## Calculated distance to the site's neighbours and change in volume per atom of point defects in crystals that contain sulfur

For 10 point defects in crystals that contain sulfur, I calculated the distance to the site's neighbours and change in volume per atom with LDA, using CP2K. The values are collected below.

| crystal | crystal structure | defect | mean distance to neighbours (Å) | change in volume (%) |
|---|---|---|---|---|
| ZnHg3Se2S2 | Pmm2 | Br-doped, cell of 32 atoms | 2.84 | 1.7 |
| Mg7SeS6 | Imm2 | 16.7% Sb | 2.85 | 4.9 |
| CdS | wurtzite | 12.5% As, −0.8% biaxial strain in the (0001) plane | 2.56 | 1.2 |
| Mo6SnS8 | R-3 | 12.5% Se | 2.49 | 1.4 |
| MoSeS | R3m | 14.3% Cl | 2.47 | -1.2 |
| SnS2 | CdI2 type | Al-doped, −1.2% biaxial strain in the (0001) plane, cell of 27 atoms | 2.44 | -3.7 |
| TiSnSeS3 | P3m1 | Br-doped, cell of 24 atoms | 2.66 | 0.4 |
| CuInS2 | I-42d | 25% Ga | 2.31 | -3.1 |
| SnSeS | P6_3mc | 25% Cl | 2.79 | 0.3 |
| VS2 | CdI2 type | 25% Sb | 2.78 | 11.6 |

At the upper end of the change in volume per atom values is VS2 with 25% Sb with 11.6 %. At the lower end is Al-doped SnS2 with -3.7 %. There is a general tendency for the change in volume per atom to be larger in crystals whose distance to the site's neighbours is larger, with some departures.

This does not hold for SnSeS with 25% Cl and Mo6SnS8 with 12.5% Se. Although the distance to the site's neighbours of SnSeS with 25% Cl is larger (2.79 Å compared with 2.49 Å), its change in volume per atom is smaller (0.3 % compared with 1.4 %). The same departure from the tendency appears for Br-doped ZnHg3Se2S2 and VS2 with 25% Sb. Although Br-doped ZnHg3Se2S2 has the larger distance to the site's neighbours of the two (2.84 Å versus 2.78 Å), its change in volume per atom is smaller: 1.7 % against 11.6 %. Although the distance to the site's neighbours is almost identical for SnSeS with 25% Cl (2.79 Å) and VS2 with 25% Sb (2.78 Å), the change in volume per atom differs markedly: 0.3 % against 11.6 %.